Calculated density of states near the Fermi level and volume per atom for crystals that contain tellurium

For 7 crystals that contain tellurium, the density of states near the Fermi level and volume per atom were calculated with PBEsol using GPAW. The values are given below. The column with the mean atomic mass is derived from the formula, not from the calculated results.

```
crystal,DOS within 0.2 eV of the Fermi level (states/eV per atom),volume per atom (Å³),mean atomic mass (u)
AuPb2SbTe5 (P3m1),0.635,29.7,152
GaInGeTe4 (I-4m2),0.520,28.2,110
LuTe (rock salt),0.543,26.3,151
InCdTeSe (P4/mmm),0.219,25.5,108
In2TeS (R-3m),0.469,25.1,97
In2TeC (R3m),0.016,24.2,92
TlCu2Te2 (I4/mmm),0.321,23.4,117
```

Density of states near the Fermi level and volume per atom follow each other loosely: the crystals with a higher density of states near the Fermi level are mostly those with a larger volume per atom. Exceptions exist, such as LuTe compared with GaInGeTe4. The density of states near the Fermi level of LuTe (0.543 states/eV per atom) is higher than that of GaInGeTe4 (0.520 states/eV per atom), but its volume per atom (26.3 Å³) is smaller than 28.2 Å³. The largest volume per atom in the table is found for AuPb2SbTe5 (29.7 Å³), and the smallest volume per atom for TlCu2Te2 (23.4 Å³).